## Crystals that contain niobium: computed density, mean nearest-neighbour distance and formation energy

For 16 crystals that contain niobium, the density, mean nearest-neighbour distance and formation energy were computed with AM05 in SIESTA. The table shows them. Unlike the other columns, the mean atomic mass follows directly from the formula.

```json
[
  {"crystal": "NaLiNb2O6", "structure": "R3", "density (g/cm³)": 4.50, "mean nearest-neighbour distance (Å)": 1.97, "mean atomic mass (u)": 31.2, "formation energy (eV/atom)": -2.55},
  {"crystal": "SrLi2Nb2O7", "structure": "I4/mmm", "density (g/cm³)": 4.65, "mean nearest-neighbour distance (Å)": 2.04, "mean atomic mass (u)": 33.3, "formation energy (eV/atom)": -2.73},
  {"crystal": "LiNb2O5", "structure": "Cmcm", "density (g/cm³)": 4.51, "mean nearest-neighbour distance (Å)": 1.92, "mean atomic mass (u)": 34.1, "formation energy (eV/atom)": -2.58},
  {"crystal": "TiNb3N4", "structure": "R-3m", "density (g/cm³)": 7.75, "mean nearest-neighbour distance (Å)": 2.16, "mean atomic mass (u)": 47.8, "formation energy (eV/atom)": -1.49},
  {"crystal": "Na2TaNbS6", "structure": "R3", "density (g/cm³)": 3.79, "mean nearest-neighbour distance (Å)": 2.45, "mean atomic mass (u)": 51.2, "formation energy (eV/atom)": -1.10},
  {"crystal": "NbN", "structure": "wurtzite", "density (g/cm³)": 6.88, "mean nearest-neighbour distance (Å)": 1.98, "mean atomic mass (u)": 53.5, "formation energy (eV/atom)": -0.99},
  {"crystal": "NbMoN2", "structure": "P3m1", "density (g/cm³)": 8.82, "mean nearest-neighbour distance (Å)": 2.18, "mean atomic mass (u)": 54.2, "formation energy (eV/atom)": -1.02},
  {"crystal": "NbMoSiC", "structure": "P3m1", "density (g/cm³)": 7.36, "mean nearest-neighbour distance (Å)": 2.29, "mean atomic mass (u)": 57.2, "formation energy (eV/atom)": -0.28},
  {"crystal": "Nb3VWC5", "structure": "R3m", "density (g/cm³)": 9.12, "mean nearest-neighbour distance (Å)": 2.17, "mean atomic mass (u)": 57.4, "formation energy (eV/atom)": -0.45},
  {"crystal": "HfNbW2O8", "structure": "P2/m", "density (g/cm³)": 9.13, "mean nearest-neighbour distance (Å)": 1.99, "mean atomic mass (u)": 63.9, "formation energy (eV/atom)": -2.39},
  {"crystal": "NbSiAs", "structure": "P4/nmm", "density (g/cm³)": 6.81, "mean nearest-neighbour distance (Å)": 2.60, "mean atomic mass (u)": 65.3, "formation energy (eV/atom)": -0.69},
  {"crystal": "TaNbN2", "structure": "Pc", "density (g/cm³)": 11.77, "mean nearest-neighbour distance (Å)": 2.20, "mean atomic mass (u)": 75.5, "formation energy (eV/atom)": -1.44},
  {"crystal": "Ta3NbC4", "structure": "Pm-3m", "density (g/cm³)": 12.99, "mean nearest-neighbour distance (Å)": 2.22, "mean atomic mass (u)": 85.5, "formation energy (eV/atom)": -0.68},
  {"crystal": "NbWMo2Ge8", "structure": "Pmmm", "density (g/cm³)": 9.55, "mean nearest-neighbour distance (Å)": 2.69, "mean atomic mass (u)": 87.5, "formation energy (eV/atom)": -0.20},
  {"crystal": "Hf2NbWGe8", "structure": "Pmmm", "density (g/cm³)": 10.25, "mean nearest-neighbour distance (Å)": 2.76, "mean atomic mass (u)": 101.2, "formation energy (eV/atom)": -0.28},
  {"crystal": "TaNb", "structure": "Cmme", "density (g/cm³)": 12.88, "mean nearest-neighbour distance (Å)": 2.84, "mean atomic mass (u)": 136.9, "formation energy (eV/atom)": 0.00}
]
```

- The mean nearest-neighbour distance ranges from 1.92 Å for LiNb2O5 to 2.84 Å for TaNb.
- On the whole, the mean nearest-neighbour distance is larger where the formation energy is higher.
- Not every pair follows the tendency. Nb3VWC5 has a higher formation energy than Na2TaNbS6 (-0.45 eV/atom against -1.10 eV/atom), yet its mean nearest-neighbour distance of 2.17 Å is smaller than the 2.45 Å of Na2TaNbS6.
- A further exception is NbN compared with TiNb3N4. NbN has the higher formation energy (-0.99 eV/atom versus -1.49 eV/atom), while its mean nearest-neighbour distance of 1.98 Å is smaller than that of TiNb3N4, which is 2.16 Å.